Bulk modulus, volume per atom and density of crystals that contain iron

The table lists 11 crystals that contain iron with their bulk modulus, volume per atom and density. We calculate all values with EAM in LAMMPS.

```
crystal       structure  bulk modulus (GPa)  volume per atom (Å³)  density (g/cm³)
Fe2CoPd           P-6m2                 155                12.351            9.312
Zr2FeCu3           R-3m                 147                13.967            8.499
Fe3Co3NiPd2        P31m                 154                12.217            9.301
FeAu3        Cu3Au type                 181                15.506           17.315
FeCo2Pt            Pmm2                 203                11.601           13.197
Fe3Cu5             P4mm                 130                11.897            8.466
FeNi2Pd             R3m                 147                12.249            9.477
FeNi4Pd2Pt         Pmm2                 169                12.408           11.686
Fe3CoNiPt          Amm2                 159                11.610           11.448
Fe3NiPdPt          Amm2                 158                12.396           11.783
Fe2PdPt5         I4/mmm                 270                13.884           17.843
```

The table shows a trend. The density is usually higher in crystals whose bulk modulus is higher. An exception is Fe3Co3NiPd2 against FeNi2Pd: Fe3Co3NiPd2 has the higher bulk modulus of the two (154 GPa against 147 GPa), yet its density of 9.301 g/cm³ is lower than that of FeNi2Pd (9.477 g/cm³). The density of Fe2PdPt5 is 17.843 g/cm³. This is the highest value here. The lowest value belongs to Fe3Cu5, at 8.466 g/cm³.

Not every crystal here is known to be makeable. These calculations do not settle that, and some crystals exist only on paper.